Computed surface energy and mean nearest-neighbour distance for a set of films that contain aluminium

Here we compare 10 films that contain aluminium in terms of their surface energy and mean nearest-neighbour distance. The values were computed with PET-OMat-S, using UPET.

```
crystal           crystal structure    film  surface energy (J/m²)  mean nearest-neighbour distance (Å)
Al4CdPt(11-20)                 R-3m   4.3 Å                    0.9                                 2.55
MgAlB4(100)                    Immm   6.1 Å                    2.4                                 1.91
InAlSb2(11-20)                 P3m1   8.9 Å                    0.4                                 2.73
Al2GaP3(010)                   Imm2  11.6 Å                    0.9                                 2.36
Sc2AlN3(10-10)                P-3m1  10.8 Å                    2.8                                 2.04
Al2Cu(10-10)                  P-3m1  12.3 Å                    1.0                                 2.51
AlRu(001)                     P2_13   9.5 Å                    2.0                                 2.49
AlAuTe2(11-20)                 P3m1   4.4 Å                    0.0                                 2.61
YVAl6(100)                     I4mm   4.0 Å                    1.3                                 2.70
Ti4AlCoN2(11-20)              P-6m2   5.9 Å                    2.0                                 2.12
```

The surface energy is highest for Sc2AlN3(10-10) (2.8 J/m²) and lowest for AlAuTe2(11-20) (0.0 J/m²). The mean nearest-neighbour distance and the surface energy broadly run against each other: where the mean nearest-neighbour distance is larger, the surface energy is usually lower. The tendency breaks down for YVAl6(100) and Al2GaP3(010): YVAl6(100) has the larger mean nearest-neighbour distance of the two (2.70 Å against 2.36 Å), yet its surface energy (1.3 J/m²) is higher than that of Al2GaP3(010) (0.9 J/m²).